A table of mean nearest-neighbour distance and surface energy for films with (11-20) faces

For this exercise we took 16 films with (11-20) faces and calculated their mean nearest-neighbour distance and surface energy with PET-OMat-S, using UPET. The results are in the table.

```
crystal            crystal structure    film  mean nearest-neighbour distance (Å)  surface energy (J/m²)
HfAl(11-20)                  WC type  10.7 Å                               2.8492                   1.37
Al3CoNiAg(11-20)                P3m1   4.2 Å                               2.4755                   1.23
TaAl(11-20)                  WC type   7.3 Å                               2.7755                   1.90
MgHg2S3(11-20)                  P3m1   8.2 Å                               2.4670                   0.27
Al3Ga2AsP4(11-20)                R3m   7.9 Å                               2.3615                   0.77
In5As2P2N(11-20)                 R3m   6.2 Å                               2.4582                   0.47
MgGeN2(11-20)                   P3m1   8.0 Å                               1.8716                   1.10
MnCuSe2(11-20)                  R-3m   7.4 Å                               2.3791                   0.42
Hf(11-20)                        hcp   8.0 Å                               3.0484                   1.84
ZnTe(11-20)                   P6_422  11.4 Å                               2.6417                   0.27
Zn2SeS(11-20)                    R3m   3.9 Å                               2.3100                   0.25
YNbN2(11-20)                P6_3/mmc   4.7 Å                               2.0888                   2.03
RuMo(11-20)                     R-3m   9.7 Å                               2.6071                   2.47
TaMoCN(11-20)                   P3m1   5.9 Å                               2.0562                   2.01
LiAlO2(11-20)                   R-3m   5.6 Å                               1.8532                   1.86
GaAlN2(11-20)                   R-3m   7.3 Å                               1.9928                   2.31
```

Of all the crystals, Hf(11-20) had the largest mean nearest-neighbour distance (3.0484 Å), while LiAlO2(11-20) had the smallest (1.8532 Å). In this set of crystals, the mean nearest-neighbour distance told us little about the surface energy. We saw no clear pattern between them. A close look at Al3CoNiAg(11-20) and MgHg2S3(11-20) was useful. Their mean nearest-neighbour distance was almost equal, 2.4755 Å and 2.4670 Å, yet the surface energy was 1.23 J/m² for Al3CoNiAg(11-20) and 0.27 J/m² for MgHg2S3(11-20).